We take 11 crystals of space group C2/m and compare their volume per atom, bulk modulus and formation energy, calculated with PET-MAD-S 1.6 using UPET.

| crystal | volume per atom (Å³) | bulk modulus (GPa) | formation energy (eV/atom) |
|---|---|---|---|
| AgSbS3 | 25.712 | 14.80 | -0.089 |
| Rb2CaHfSe4 | 29.152 | 39.86 | -1.748 |
| Ge3SnTe4 | 28.099 | 42.21 | -0.073 |
| GeSnBi2Sb2Te8 | 31.645 | 42.96 | -0.018 |
| Ge3SnS4 | 21.477 | 44.84 | -0.234 |
| Mg3Te2Se | 24.322 | 50.42 | -1.125 |
| Ge3SnSe4 | 23.791 | 50.63 | -0.202 |
| ZnPtSe2 | 20.583 | 54.00 | -0.397 |
| GaIn2Sb2As | 24.874 | 55.33 | -0.023 |
| Zr4TiC5 | 12.602 | 212.45 | -1.015 |
| ZrTa5C6 | 11.400 | 247.07 | -0.787 |

Crystals with a higher bulk modulus tend to have a smaller volume per atom, though not in every case. GeSnBi2Sb2Te8 breaks this: its bulk modulus is higher than that of AgSbS3, 42.96 GPa against 14.80 GPa, yet its volume per atom is larger, 31.645 Å³ against 25.712 Å³.